**Crystals of three elements: maximum atomic spin moment and density of states near the Fermi level**

This brief covers 12 crystals of three elements. Their maximum atomic spin moment and density of states near the Fermi level, as listed in the table, were calculated with PBE in FLEUR MaX-R8.1. The geometries were not optimised in these runs but taken from relaxations performed with PBE+D3(BJ). The mean atomic mass column follows from the formulas and is not an outcome of the calculations.

| crystal | structure | mean atomic mass (u) | max. spin moment of an atom (μB) | DOS within 0.2 eV of the Fermi level (states/eV per atom) |
|---|---|---|---|---|
| ReTeSe | P-6m2 | 131 | 0.2 | 0.927 |
| VPtTe4 | P2/m | 126 | 1.5 | 0.588 |
| HfVTe4 | P2/m | 123 | 1.4 | 0.491 |
| VPtSe4 | P2/m | 94 | 1.3 | 0.497 |
| VTeSe | R3m | 86 | 0.7 | 0.483 |
| MoSbF | P-6m2 | 79 | 1.5 | 0.768 |
| NbReS4 | P-6m2 | 68 | 0.2 | 0.707 |
| MoAsF | P-6m2 | 63 | 0.4 | 0.755 |
| V2Se3S | P3m1 | 62 | 0.8 | 0.416 |
| HfVS4 | P2/m | 60 | 1.0 | 0.463 |
| VMoS4 | P-6m2 | 46 | 0.6 | 0.322 |
| NiPS3 | C2/m | 37 | 1.2 | 0.273 |

The maximum atomic spin moment and the mean atomic mass of these crystals do not appear to be related in any systematic way.